Crystals with the zinc-blende structure: computed lattice thermal conductivity at 300 K and lattice parameter a

Below are the lattice thermal conductivity at 300 K and lattice parameter a of 13 crystals with the zinc-blende structure. These were computed, not measured. We used PET-OMAD-S+D3(BJ) as run in UPET. The mean atomic mass was not a result of the calculations. It followed from the formula.

| crystal | lattice thermal conductivity at 300 K (W/(m K)) | mean atomic mass (u) | a (Å) |
|---|---|---|---|
| CdTe | 6.1 | 120.00 | 6.413 |
| InSb | 13.7 | 118.29 | 6.437 |
| ZnTe | 20.8 | 96.49 | 5.998 |
| AlSb | 44.6 | 74.37 | 6.087 |
| InP | 58.4 | 72.90 | 5.824 |
| GaAs | 34.6 | 72.32 | 5.604 |
| BeTe | 98.7 | 68.31 | 5.545 |
| AlAs | 66.6 | 50.95 | 5.625 |
| ZnS | 45.6 | 48.72 | 5.307 |
| BeSe | 120.1 | 43.99 | 5.076 |
| ZnO | 49.3 | 40.69 | 4.525 |
| BP | 475.9 | 20.89 | 4.485 |
| SiC | 539.2 | 20.05 | 4.332 |

Lattice thermal conductivity at 300 K and mean atomic mass tended to move in opposite directions. A higher lattice thermal conductivity at 300 K usually came with a lower mean atomic mass. Compare BeTe with ZnO. The lattice thermal conductivity at 300 K of BeTe was 98.7 W/(m K), that of ZnO was 49.3 W/(m K). The mean atomic mass came to 68.31 u and 40.69 u. So the mean atomic mass of BeTe was higher, against the tendency. SiC had the highest lattice thermal conductivity at 300 K in the table, 539.2 W/(m K). CdTe had the lowest, 6.1 W/(m K).